Calculated band gaps of crystals that contain calcium

We calculated the band gaps of 6 crystals that contain calcium with PBE in FLEUR MaX-R8.1. The results are collected in the table below. The crystal structures were relaxed beforehand with a different method, r2SCAN. The column with the mean atomic mass was not calculated. It is obtained from the formula of each crystal.

| crystal | mean atomic mass (u) | band gap (eV) |
|---|---|---|
| CaSn3 (Cu3Au type) | 99.05 | 0.0 |
| CaZn2Cu3 (Cmmm) | 60.25 | 0.0 |
| CaCl2 (fluorite) | 36.99 | 4.9 |
| CaBr2 (fluorite) | 66.63 | 3.9 |
| CaF2 (fluorite) | 26.02 | 7.3 |
| CaPt2 (cubic Laves) | 143.41 | 0.0 |

As a rule of thumb for this table, the larger the band gap, the lower the mean atomic mass. Not every pair of crystals follows it. CaBr2 and CaZn2Cu3 do not follow this tendency. CaBr2 has the larger band gap (3.9 eV against 0.0 eV), but its mean atomic mass is higher (66.63 u against 60.25 u). Consider the series CaF2 7.3 eV, CaCl2 4.9 eV, CaBr2 3.9 eV. One element is replaced by the next one down the same group, and each time the band gap decreases.